A table of crystals that contain selenium: net spin moments per atom

Using PBEsol in Quantum ESPRESSO 7.5, we calculated the net spin moments per atom of 10 crystals that contain selenium, and the results are collected in the table below. Mean atomic masses come straight from the formulae rather than from the calculations.

```
crystal                 net moment per atom (μB)  mean atomic mass (u)
CrSe (wurtzite)                              2.0                  65.5
Cr3Se4 (C2/m)                                1.4                  67.4
NbCrSe2 (P-6m2)                              1.1                  75.7
Sc2MnSe4 (spinel)                            0.7                  65.8
Li2VSe2 (Fmm2)                               0.6                  44.6
ZrHf2V2Se10 (R3m)                            0.3                  89.3
Ba2CoCu2Se2O2 (I4/mmm)                       0.2                  72.3
VAl4HgSe8 (F-43m)                            0.2                  70.8
Ni3SeO6 (R3)                                 0.2                  35.1
Mg2MnSe3 (Immm)                              0.0                  56.7
```

The net spin moment per atom spans the range from 0.0 μB for Mg2MnSe3 to 2.0 μB for CrSe. Knowing the net spin moment per atom of a crystal in this table tells one little about its mean atomic mass. Among the 3 crystals that contain chromium, the mean net spin moment per atom comes to 1.5 μB, whereas the other crystals average 0.3 μB.